I calculated the band gaps of 16 crystals that contain tantalum with HSE06, using VASP, and the values are collected in the table below. The atomic positions and cells were taken from a prior PBE+D3(BJ) relaxation. The mean atomic mass is not something I calculated. It follows directly from the formula.

| crystal | mean atomic mass (u) | band gap (eV) |
|---|---|---|
| TaBiS4 (P-6m2) | 86.36 | 0.000 |
| Ta2WMoS8 (Cm) | 74.85 | 0.000 |
| TaInAs2Cl2 (Pm) | 86.09 | 0.000 |
| HfTaSe3S (P3m1) | 104.74 | 0.000 |
| Ta2Pt2Se3S5 (Pm) | 95.77 | 0.000 |
| TaBiTe4 (Pmn2_1) | 150.05 | 0.000 |
| TaGaAs2Br2 (Pm) | 93.39 | 0.754 |
| TaNbCl8 (C2) | 55.75 | 2.067 |
| YTaBr7Cl (P1) | 86.46 | 2.372 |
| TaVW2O11 (R3m) | 51.70 | 2.466 |
| Ta2BiPS4O4 (Cm) | 66.17 | 3.023 |
| ScTaCl8 (P2) | 50.95 | 3.162 |
| TaVO5 (P2_1/m) | 44.56 | 3.263 |
| TaCl5 (P2_1/c) | 59.70 | 3.913 |
| TaMo2SbO11 (R3m) | 44.71 | 4.390 |
| Ta2O5 (Cmcm) | 63.13 | 4.558 |

- Where the mean atomic mass is higher, the band gap is mostly smaller.
- I'd point out Ta2O5 and ScTaCl8 as a counterexample. Ta2O5 has a mean atomic mass of 63.13 u and ScTaCl8 one of 50.95 u, while their band gaps are 4.558 eV and 3.162 eV, so the band gap of Ta2O5 is larger.
- The same happens with TaGaAs2Br2 and Ta2WMoS8. The mean atomic mass is 93.39 u for TaGaAs2Br2 and 74.85 u for Ta2WMoS8, so the mean atomic mass of TaGaAs2Br2 is higher, and still the band gap of TaGaAs2Br2 (0.754 eV) is larger than that of Ta2WMoS8 (0.000 eV).
- Split by whether they contain oxygen, the crystals give mean band gaps of 3.540 eV (those 5) and 1.115 eV (the rest).
- Take TaInAs2Cl2 and YTaBr7Cl: the mean atomic mass hardly differs (86.09 u against 86.46 u), while the band gap goes from 0.000 eV to 2.372 eV.

Calculations of this kind do not tell us whether all of these crystals can actually be made, and some of them exist only on paper.